Listed here are the outward shift of the neighbours, gap between filled and empty levels and maximum shift of a host atom of 8 point defects in crystals that contain cadmium. Each value was computed with PBEsol in the unnamed code.

```
crystal      crystal structure                                             defect  mean outward shift of neighbours (Å)  gap between filled and empty levels (eV)  max. shift of a host atom (Å)
Ga4CdO7                   C2/c         Ga vacancy (site 2 of 2), cell of 23 atoms                                  0.16                                      0.08                          0.686
Zn2Cd2SeS3                P3m1  Cd-on-Zn antisite (site 3 of 4), cell of 48 atoms                                  0.15                                      0.79                          0.161
MgCdSeS                   Pmm2                 S-on-Se antisite, cell of 32 atoms                                 −0.09                                      1.60                          0.099
Cd2TeSe                     Cm  Se-on-Te antisite (site 1 of 3), cell of 24 atoms                                 −0.12                                      0.28                          0.151
Zn3Cd4SeS6                 R3m         Cd vacancy (site 2 of 4), cell of 41 atoms                                 −0.22                                      0.00                          0.232
ZnCdSn2As4                 I-4                       Zn vacancy, cell of 39 atoms                                 −0.31                                      0.00                          0.316
Zn3CdHg3Te7                R3m         Hg vacancy (site 3 of 3), cell of 41 atoms                                 −0.35                                      0.00                          0.374
Cd2Sn2Sb3P                  C2                       Cd vacancy, cell of 31 atoms                                 −0.41                                      0.00                          0.530
```

In general, the larger the gap between filled and empty levels, the larger the outward shift of the neighbours. Compare the S-on-Se antisite in MgCdSeS and the Ga vacancy in Ga4CdO7. The gap between filled and empty levels is larger for the S-on-Se antisite in MgCdSeS (1.60 eV) than for the Ga vacancy in Ga4CdO7 (0.08 eV). The outward shift of the neighbours is smaller for the S-on-Se antisite in MgCdSeS (−0.09 Å) than for the Ga vacancy in Ga4CdO7 (0.16 Å). Averaged over the 3 crystals that contain sulfur, the gap between filled and empty levels is 0.80 eV. For the others it is 0.07 eV.